**On the maximum gap near the Fermi level and defect formation energy of sulfur interstitials in crystals that contain sulfur**

For 12 sulfur interstitials in crystals that contain sulfur, the maximum gap near the Fermi level and defect formation energy were calculated with PBEsol, using VASP 6.6.1. The results are collected in the following table.

| crystal | crystal structure | defect | max. gap near the Fermi level (eV) | defect formation energy (eV) |
|---|---|---|---|---|
| Mn2SeS | R-3m | S interstitial, cell of 29 atoms | 0.312 | 1.2 |
| CdHg2S3 | P3m1 | S interstitial, cell of 25 atoms | 0.326 | 1.4 |
| Cd2SeS | R3m | S interstitial, cell of 29 atoms | 0.664 | 1.3 |
| CdS | wurtzite | S interstitial, cell of 37 atoms | 0.679 | 2.7 |
| Mg6Te4SeS | C2/m | S interstitial, cell of 37 atoms | 0.804 | 0.4 |
| CdZnS2 | P-4m2 | S interstitial, cell of 33 atoms | 1.110 | 1.5 |
| NaBiS2 | R-3m | S interstitial, cell of 29 atoms | 1.204 | 1.3 |
| NaS | P6_3/mmc | S interstitial, +1% biaxial strain in the (0001) plane, cell of 33 atoms | 1.289 | 2.2 |
| K2HfSb2S6 | P-3 | S interstitial, cell of 34 atoms | 1.462 | 0.7 |
| ZnS | zinc blende | S interstitial, cell of 33 atoms | 1.676 | 4.0 |
| Na2S | antifluorite | S interstitial, cell of 49 atoms | 1.971 | 0.8 |
| NaYS2 | R-3m | S interstitial, cell of 29 atoms | 2.053 | 1.5 |

Between the defect formation energy and the maximum gap near the Fermi level, no clear relation could be made out for these crystals. Of all the crystals listed, the S interstitial in NaYS2 had the largest maximum gap near the Fermi level and the S interstitial in Mn2SeS the smallest. The defect energies referred to neutral defects and to atoms exchanged with the pure elements.